Here are the volume per atom and density of 10 crystals of space group Fddd, as obtained from MACE-MPA-0 calculations with MACE. Unlike the other columns, the mean atomic mass comes from the formula, not from the calculations.

```
crystal  volume per atom (Å³)  density (g/cm³)  mean atomic mass (u)
AuHO                   11.513            10.29                    71
Ga2Ru                  14.423             9.23                    80
ZrSb2                  22.991             8.06                   112
NbSn2                  22.794             8.02                   110
LiAuS                  19.654             6.65                    79
LaHO                   17.197             5.02                    52
YHO                    14.177             4.14                    35
CaMn2O4                12.328             4.12                    31
ScHO                   11.166             3.07                    21
SiO2                   14.015             2.37                    20
```

ZrSb2 has the largest volume per atom in the table at 22.991 Å³, and ScHO the smallest volume per atom at 11.166 Å³. There is a tendency for the volume per atom to be larger where the mean atomic mass is higher. AuHO and YHO go against this: the mean atomic mass of AuHO is higher (71 u against 35 u), yet its volume per atom is smaller (11.513 Å³ against 14.177 Å³). For the 6 crystals that contain oxygen, the mean volume per atom comes to 13.399 Å³, compared with 19.965 Å³ for all other entries.